Calculated formation energy, volume per atom and maximum atomic spin moment are given here for 16 crystals of space group C2/c that contain silicon. The method is PBE, and the program is VASP 6.6.1. No calculation enters the mean atomic mass. It is fixed by the composition.

```
crystal	formation energy (eV/atom)	volume per atom (Å³)	max. spin moment of an atom (μB)	mean atomic mass (u)
Mn5SiP3	-0.240	12.76	2.3	44
CdNiSi2O6	-2.004	11.47	1.6	32
SrNiSi2O6	-2.453	11.82	1.6	30
ZnNiSi2O6	-2.065	11.22	1.6	28
CaNiSi2O6	-2.469	11.29	1.6	25
VMn2Si2P10	-0.284	14.76	0.9	35
VMn2Si12	-0.019	14.07	0.6	33
Y2Co3Si5	-0.778	14.83	0.3	50
Lu2Co3Si5	-0.759	14.38	0.3	67
Sc2Co3Si5	-0.739	13.81	0.2	41
CaNi8Si3	-0.489	12.31	0.0	49
BaFeRhSi9	-0.294	16.92	0.0	46
Ni5SiAs3	-0.139	13.72	0.0	61
SrFe2Si9	-0.176	16.21	0.0	38
Ca4Co4Si3	-0.333	17.92	0.0	44
Y2Fe3SiGe4	-0.516	16.07	0.0	66
```

The maximum atomic spin moment and the volume per atom tend to move in opposite directions in this table. One exception is VMn2Si2P10. Its maximum atomic spin moment of 0.9 μB exceeds the 0.0 μB of CaNi8Si3. Its volume per atom, 14.76 Å³, is nevertheless larger than the 12.31 Å³ of CaNi8Si3.

Of the crystals in the table, Ca4Co4Si3 has the largest volume per atom, at 17.92 Å³. The smallest volume per atom belongs to ZnNiSi2O6, at 11.22 Å³. Split the table by whether the crystals contain oxygen. The 4 that do have a mean volume per atom of 11.45 Å³. The others have a mean of 14.81 Å³.